# Films with (110) faces that contain nitrogen compared by surface energy and work function

Take 13 films with (110) faces that contain nitrogen. Their surface energy and work function were worked out with r2SCAN in VASP 6.6.1, and that is what the table shows.

| crystal | crystal structure | film | surface energy (J/m²) | work function (eV) |
|---|---|---|---|---|
| TaNbN2(110) | Cmc2_1 | 8.2 Å | 3.1 | 3.0 |
| TaNb2CN2(110) | I4mm | 4.4 Å | 1.3 | 3.2 |
| GaN(110) | rock salt | 7.5 Å | 2.2 | 4.8 |
| NbN(110) | I4_1md | 4.1 Å | 2.8 | 2.8 |
| Nb2VCN2(110) | I4/mmm | 8.6 Å | 1.4 | 3.3 |
| TiMoN(110) | I4_1md | 7.4 Å | 2.9 | 3.5 |
| TaMoN(110) | P4/nmm | 10.8 Å | 2.5 | 3.8 |
| Ta2CN(110) | Cmc2_1 | 8.2 Å | 2.9 | 2.9 |
| MgTaN2(110) | P4/mmm | 4.4 Å | 1.3 | 2.3 |
| ZrTiN2(110) | P4/mmm | 11.0 Å | 1.4 | 2.3 |
| Ti2VN3(110) | I4/mmm | 8.3 Å | 1.4 | 3.0 |
| V3GeN(110) | Cmcm | 5.7 Å | 2.3 | 3.9 |
| HfTiN2(110) | P4/mmm | 8.8 Å | 1.6 | 2.1 |

GaN(110) comes out with the largest work function in the table, 4.8 eV, while HfTiN2(110) has the smallest, 2.1 eV. Knowing the work function of a crystal here doesn't tell you much about its surface energy, since the two aren't related in any obvious way.